For 20 crystals that contain oxygen, we collect here the minimum direct gaps as calculated with PBE+D3(BJ) using CP2K. All calculations start from structures that had already been relaxed with r2SCAN. Note on the columns: the mean atomic mass is derived from the formula, not from the calculations.

```json
[
  {"crystal": "GeO2", "structure": "Pccn", "minimum direct gap (eV)": 3.30, "mean atomic mass (u)": 34.9},
  {"crystal": "Sr2MgGe2O7", "structure": "P-42_1m", "minimum direct gap (eV)": 3.91, "mean atomic mass (u)": 38.1},
  {"crystal": "CaH2CClO3", "structure": "C2/m", "minimum direct gap (eV)": 3.72, "mean atomic mass (u)": 17.2},
  {"crystal": "Sr2MgSn2O7", "structure": "P-42_1m", "minimum direct gap (eV)": 2.54, "mean atomic mass (u)": 45.7},
  {"crystal": "SiGeSn2O8", "structure": "Pmmm", "minimum direct gap (eV)": 1.34, "mean atomic mass (u)": 38.8},
  {"crystal": "Sr2MgSi2O7", "structure": "P-42_1m", "minimum direct gap (eV)": 4.92, "mean atomic mass (u)": 30.6},
  {"crystal": "SrBiClO2", "structure": "Cmcm", "minimum direct gap (eV)": 3.49, "mean atomic mass (u)": 72.8},
  {"crystal": "In2Ge2O7", "structure": "Fd-3m", "minimum direct gap (eV)": 1.51, "mean atomic mass (u)": 44.3},
  {"crystal": "Ca4P2O", "structure": "I4/mmm", "minimum direct gap (eV)": 1.46, "mean atomic mass (u)": 34.0},
  {"crystal": "Na2H3CO4F", "structure": "P2_1/m", "minimum direct gap (eV)": 5.35, "mean atomic mass (u)": 13.1},
  {"crystal": "MgSiO3", "structure": "P2_1/c", "minimum direct gap (eV)": 4.90, "mean atomic mass (u)": 20.1},
  {"crystal": "Si3GeSeN4O", "structure": "P1", "minimum direct gap (eV)": 3.69, "mean atomic mass (u)": 30.8},
  {"crystal": "SiO2", "structure": "P6_222", "minimum direct gap (eV)": 5.88, "mean atomic mass (u)": 20.0},
  {"crystal": "Mg2Ge3O8", "structure": "C2/m", "minimum direct gap (eV)": 3.55, "mean atomic mass (u)": 30.3},
  {"crystal": "Si2N2O", "structure": "Cmc2_1", "minimum direct gap (eV)": 5.14, "mean atomic mass (u)": 20.0},
  {"crystal": "Ag2BiO3", "structure": "Pnn2", "minimum direct gap (eV)": 0.81, "mean atomic mass (u)": 78.8},
  {"crystal": "K2O", "structure": "antifluorite", "minimum direct gap (eV)": 2.43, "mean atomic mass (u)": 31.4},
  {"crystal": "Sr2MgPb2O7", "structure": "P-42_1m", "minimum direct gap (eV)": 1.56, "mean atomic mass (u)": 60.5},
  {"crystal": "MgAlInO4", "structure": "Imma", "minimum direct gap (eV)": 2.67, "mean atomic mass (u)": 32.9},
  {"crystal": "GeO2", "structure": "P6_222", "minimum direct gap (eV)": 3.35, "mean atomic mass (u)": 34.9}
]
```

At one end of the range sits SiO2, with a minimum direct gap of 5.88 eV. At the other end is Ag2BiO3, with 0.81 eV. Broadly, crystals with a higher mean atomic mass tend to have a smaller minimum direct gap. SrBiClO2 does not fit this tendency: its mean atomic mass is higher than that of Ca4P2O (72.8 u against 34.0 u), yet its minimum direct gap is larger (3.49 eV against 1.46 eV). Likewise, the mean atomic mass of Sr2MgGe2O7 (38.1 u) is higher than that of K2O (31.4 u), even though the minimum direct gap of Sr2MgGe2O7 is larger: 3.91 eV against 2.43 eV.